The table holds calculated band gaps. It covers 8 crystals that contain lanthanum. The calculations used LDA in FLEUR. Structures: relaxed first with PBE, a separate method. The mean atomic mass is taken directly from the formula.

```json
[
  {"crystal": "La2AlRuO6", "structure": "P4/mmm", "mean atomic mass (u)": 50.19, "band gap (eV)": 0.0},
  {"crystal": "LaPt2SiGe", "structure": "P4/nmm", "mean atomic mass (u)": 125.96, "band gap (eV)": 0.0},
  {"crystal": "LaLuAl2O6", "structure": "P4/mmm", "mean atomic mass (u)": 46.38, "band gap (eV)": 3.1},
  {"crystal": "La2AlFeO6", "structure": "I4/m", "mean atomic mass (u)": 45.66, "band gap (eV)": 0.0},
  {"crystal": "LaYRu6Sn4", "structure": "P6/mmm", "mean atomic mass (u)": 109.09, "band gap (eV)": 0.0},
  {"crystal": "LaAlO3", "structure": "I4/mcm", "mean atomic mass (u)": 42.78, "band gap (eV)": 3.5},
  {"crystal": "LaScAl2O6", "structure": "I-42m", "mean atomic mass (u)": 33.38, "band gap (eV)": 3.0},
  {"crystal": "LaAlO3", "structure": "P3m1", "mean atomic mass (u)": 42.78, "band gap (eV)": 2.0}
]
```

A close mean atomic mass does not imply a close band gap. For LaLuAl2O6 the values are 46.38 u and 3.1 eV. For La2AlFeO6 they are 45.66 u and 0.0 eV. In most cases a higher mean atomic mass goes with a smaller band gap. This is a tendency, not a law. Compare LaLuAl2O6 and LaAlO3 (P3m1). The mean atomic mass of LaLuAl2O6 is higher: 46.38 u against 42.78 u. But its band gap is larger: 3.1 eV against 2.0 eV. Expect the LDA band gaps to be smaller than measured values.